The values in the following table are volume per atom, density and minimum direct gap for 9 crystals that contain zirconium, all computed with r2SCAN+rVV10 in VASP.

```
crystal         structure  volume per atom (Å³)  density (g/cm³)  minimum direct gap (eV)
ZrS2                 R-3m                  25.0             3.44                      1.8
ZrS3               P2_1/m                  20.9             3.72                      1.5
Zr2SeS3              P3m1                  23.5             4.22                      1.0
ZrTiO4              I-4m2                  12.8             4.38                      2.9
Zr3HfS8             P-4m2                  20.5             4.79                      1.2
ZrHfS4              P-3m1                  22.5             4.89                      1.8
ZrI2               Pmn2_1                  32.3             5.91                      0.4
PbZrO3   cubic perovskite                  14.3             8.04                      2.8
ZrHf3O8             P-4m2                  10.9             9.56                      5.0
```

Of all entries, ZrHf3O8 shows the largest minimum direct gap (5.0 eV) and ZrI2 the smallest (0.4 eV). On the whole, the volume per atom falls as the minimum direct gap rises: where the minimum direct gap is larger, the volume per atom is mostly smaller. Compare ZrS2 and Zr3HfS8: minimum direct gap 1.8 eV and 1.2 eV, volume per atom 25.0 Å³ and 20.5 Å³. Here the crystal with the larger minimum direct gap has the larger volume per atom, against the trend.